The density and minimum optical phonon frequency shown for the following 17 crystals that contain germanium were obtained by calculation, with r2SCAN as the method and the unnamed code as the code. Unlike the other columns, the mean atomic mass is taken from the formula, not calculated.

```
crystal      structure  mean atomic mass (u)  density (g/cm³)  min. optical phonon at Γ (cm⁻¹)
Mg2SiGeN4           Pc                  25.7             3.82                            176.5
Si5GeN8             Pm                  23.2             3.60                            161.0
Ti4PdPt3Ge4      P-43m                  97.8             9.30                            106.8
Mg2SiGeSe6          R3                  62.3             4.73                             94.8
LuNi2Ge2        I4/mmm                  87.5             9.43                             78.5
MgGeAs2          I-42d                  61.7             4.15                             76.9
SiGe4            I-4m2                  63.7             4.76                             69.0
Ge5Sn             Imm2                  80.3             5.39                             66.8
SiGeO4              P2                  27.5             3.49                             65.2
Ge3P4             P31c                  48.8             3.68                             60.9
GeSnTeSe           R3m                  99.5             5.85                             54.7
SiGePb            C2/m                 102.6             6.30                             37.2
CaCdGeP2        P6_3mc                  57.4             4.09                             36.3
IrRuSiGe          P4mm                  98.5            12.13                             32.7
Ge11Pb3            R3m                 101.5             6.33                             23.4
Ag2GeTe3        Cmc2_1                 111.9             5.92                             21.7
GePb3TeSe3          Cm                 132.3             7.24                            -29.6
```

Among these crystals, IrRuSiGe has the highest density (12.13 g/cm³) and SiGeO4 the lowest (3.49 g/cm³). In most cases, a crystal whose density is higher also has a higher mean atomic mass.

Compare LuNi2Ge2 with Ag2GeTe3: the density is 9.43 g/cm³ for LuNi2Ge2 and 5.92 g/cm³ for Ag2GeTe3, so LuNi2Ge2 has the higher density. Its mean atomic mass, however, is lower, 87.5 u against 111.9 u. Ag2GeTe3 has heavier atoms than LuNi2Ge2, yet it is less dense. This is explained by its volume per atom of 31.399 Å³, compared with 15.411 Å³, as density is mass over volume per atom. The same kind of exception appears for Ti4PdPt3Ge4 and SiGePb. Of the two, Ti4PdPt3Ge4 has the higher density, 9.30 g/cm³ against 6.30 g/cm³, but its mean atomic mass is lower: 97.8 u against 102.6 u for SiGePb. Density is mean atomic mass divided by volume per atom. For SiGePb, the volume per atom is 27.044 Å³ against 17.467 Å³ for Ti4PdPt3Ge4, and this difference is large enough to make SiGePb less dense despite its heavier atoms. Imaginary phonon frequencies are given here as negative values. A structure with one or more of them is not stable in this form.